## Densities of states near the Fermi level of crystals of space group P-6m2 from calculation

For this numerical experiment the densities of states near the Fermi level of 9 crystals of space group P-6m2 were calculated with LDA, using FLEUR, and the results are collected in the following table. The geometries entering the calculations had been obtained earlier by relaxation with PBE+D3(BJ). The mean atomic mass listed for each crystal follows from its formula alone and does not come from the calculations.

<table>
<tr><th>crystal</th><th>mean atomic mass (u)</th><th>DOS within 0.2 eV of the Fermi level (states/eV per atom)</th></tr>
<tr><td>WAsBr</td><td>112.89</td><td>0.758</td></tr>
<tr><td>NbMoTe2Se2</td><td>100.33</td><td>0.816</td></tr>
<tr><td>ReMoS4</td><td>68.40</td><td>0.555</td></tr>
<tr><td>VSbTe4</td><td>113.85</td><td>0.652</td></tr>
<tr><td>VInP2I2</td><td>80.25</td><td>0.470</td></tr>
<tr><td>VInP2Br2</td><td>64.59</td><td>0.574</td></tr>
<tr><td>SnSeS</td><td>76.58</td><td>0.425</td></tr>
<tr><td>VInP2Cl2</td><td>49.77</td><td>0.730</td></tr>
<tr><td>NbSeS</td><td>67.98</td><td>0.850</td></tr>
</table>

Of all the crystals listed, NbSeS shows the highest density of states near the Fermi level (0.850 states/eV per atom) and SnSeS the lowest (0.425 states/eV per atom). The values of mean atomic mass give no useful indication of the density of states near the Fermi level within this set of crystals. In VInP2Cl2 0.730 states/eV per atom, VInP2Br2 0.574 states/eV per atom, VInP2I2 0.470 states/eV per atom, where only one element changes from one member of its group to the next, the density of states near the Fermi level becomes smaller step by step. ReMoS4 and NbSeS have nearly the same mean atomic mass, 68.40 u and 67.98 u, but clearly different values of density of states near the Fermi level, namely 0.555 states/eV per atom and 0.850 states/eV per atom.